The table lists outward shift of the neighbours and maximum shift of a host atom for 18 point defects in crystals that contain nickel, calculated with PET-OMat-S in UPET.

```json
[
  {"crystal": "Ti2Ni", "crystal structure": "antifluorite", "defect": "Ni-on-Ti antisite, cell of 24 atoms", "mean outward shift of neighbours (Å)": 0.11, "max. shift of a host atom (Å)": 0.23},
  {"crystal": "AlNi2SbO6", "crystal structure": "R3", "defect": "Ni vacancy (site 1 of 2), cell of 39 atoms", "mean outward shift of neighbours (Å)": 0.10, "max. shift of a host atom (Å)": 0.13},
  {"crystal": "NiCuSe2", "crystal structure": "P3m1", "defect": "Ni vacancy (next to 3 Ni and 3 Se), cell of 35 atoms", "mean outward shift of neighbours (Å)": 0.08, "max. shift of a host atom (Å)": 0.18},
  {"crystal": "La2MgNi2", "crystal structure": "P4/mbm", "defect": "Ni vacancy, cell of 29 atoms", "mean outward shift of neighbours (Å)": 0.08, "max. shift of a host atom (Å)": 0.10},
  {"crystal": "CoNi3Si3Ge", "crystal structure": "Pm", "defect": "Ge-on-Ni antisite (next to 2 Co, 2 Ge, 2 Ni and 4 Si), cell of 32 atoms", "mean outward shift of neighbours (Å)": 0.07, "max. shift of a host atom (Å)": 0.28},
  {"crystal": "Ti2AlNi2Sb", "crystal structure": "R3m", "defect": "Al vacancy, cell of 23 atoms", "mean outward shift of neighbours (Å)": 0.06, "max. shift of a host atom (Å)": 0.07},
  {"crystal": "NiPtSiGe", "crystal structure": "P2_1/m", "defect": "Ge-on-Pt antisite, cell of 32 atoms", "mean outward shift of neighbours (Å)": 0.04, "max. shift of a host atom (Å)": 0.26},
  {"crystal": "FeNi3", "crystal structure": "Cu3Au type", "defect": "Fe-on-Ni antisite, cell of 32 atoms", "mean outward shift of neighbours (Å)": 0.01, "max. shift of a host atom (Å)": 0.01},
  {"crystal": "Ni3RuSi8", "crystal structure": "Pm-3m", "defect": "Ni vacancy, cell of 23 atoms", "mean outward shift of neighbours (Å)": 0.00, "max. shift of a host atom (Å)": 0.36},
  {"crystal": "Ni2Si", "crystal structure": "Pnma", "defect": "Si vacancy, cell of 23 atoms", "mean outward shift of neighbours (Å)": -0.01, "max. shift of a host atom (Å)": 0.13},
  {"crystal": "CoNiSi2", "crystal structure": "P2_1", "defect": "Si vacancy (next to 4 Co, 3 Ni and 6 Si), cell of 31 atoms", "mean outward shift of neighbours (Å)": -0.01, "max. shift of a host atom (Å)": 0.13},
  {"crystal": "CoNiIrSi6", "crystal structure": "Imm2", "defect": "Si vacancy (next to 1 Co, 1 Ir, 2 Ni and 6 Si), cell of 35 atoms", "mean outward shift of neighbours (Å)": -0.03, "max. shift of a host atom (Å)": 0.16},
  {"crystal": "FeNi6Sb", "crystal structure": "P4/mmm", "defect": "Ni vacancy (next to 4 Fe and 8 Ni), cell of 31 atoms", "mean outward shift of neighbours (Å)": -0.03, "max. shift of a host atom (Å)": 0.04},
  {"crystal": "Th2Ni17", "crystal structure": "P6_3/mmc", "defect": "Ni-on-Th antisite (18-fold site), cell of 38 atoms", "mean outward shift of neighbours (Å)": -0.03, "max. shift of a host atom (Å)": 0.09},
  {"crystal": "CoNi2RuGe4", "crystal structure": "Pm", "defect": "Co vacancy (site 1 of 2), cell of 31 atoms", "mean outward shift of neighbours (Å)": -0.04, "max. shift of a host atom (Å)": 0.21},
  {"crystal": "HfAlNi", "crystal structure": "P-62m", "defect": "Hf vacancy, cell of 26 atoms", "mean outward shift of neighbours (Å)": -0.05, "max. shift of a host atom (Å)": 0.40},
  {"crystal": "Ti2TaAl11Ni2", "crystal structure": "P4mm", "defect": "Al vacancy (site 7 of 7), cell of 31 atoms", "mean outward shift of neighbours (Å)": -0.09, "max. shift of a host atom (Å)": 0.17},
  {"crystal": "CdNi3O4", "crystal structure": "Pm-3m", "defect": "Ni-on-Cd antisite, cell of 32 atoms", "mean outward shift of neighbours (Å)": -0.12, "max. shift of a host atom (Å)": 0.12}
]
```

Within these crystals, maximum shift of a host atom says little about outward shift of the neighbours. The Ni-on-Ti antisite in Ti2Ni has the largest outward shift of the neighbours, 0.11 Å. The Ni-on-Cd antisite in CdNi3O4 has the smallest, -0.12 Å.